**Calculated mean nearest-neighbour distance and electron affinity of sheets that contain tellurium**

Calculations with vdW-DF-C09, carried out in SIESTA 5.4.2, gave the mean nearest-neighbour distance and electron affinity of 8 sheets that contain tellurium shown in the table.

```
crystal           form  mean nearest-neighbour distance (Å)  electron affinity (eV)
GeTe      single layer                                2.753                    3.45
MoTe2         3 layers                                2.741                    4.06
GeBi2Te4      2 layers                                3.045                    4.21
BiSbTe3   single layer                                3.059                    4.29
SnBi2Te4  single layer                                3.107                    4.29
PbBi2Te4  single layer                                3.134                    4.31
SrBi2Te4  single layer                                3.157                    4.36
Bi2Te3        2 layers                                3.112                    4.44
```

On the whole, the electron affinity and the mean nearest-neighbour distance rose together: crystals whose electron affinity was larger mostly also had a larger mean nearest-neighbour distance. An exception was MoTe2, whose electron affinity of 4.06 eV exceeded the 3.45 eV of GeTe, while its mean nearest-neighbour distance of 2.741 Å was smaller than the 2.753 Å of GeTe. Of the crystals in the table, Bi2Te3 had the largest electron affinity (4.44 eV) and GeTe the smallest electron affinity (3.45 eV).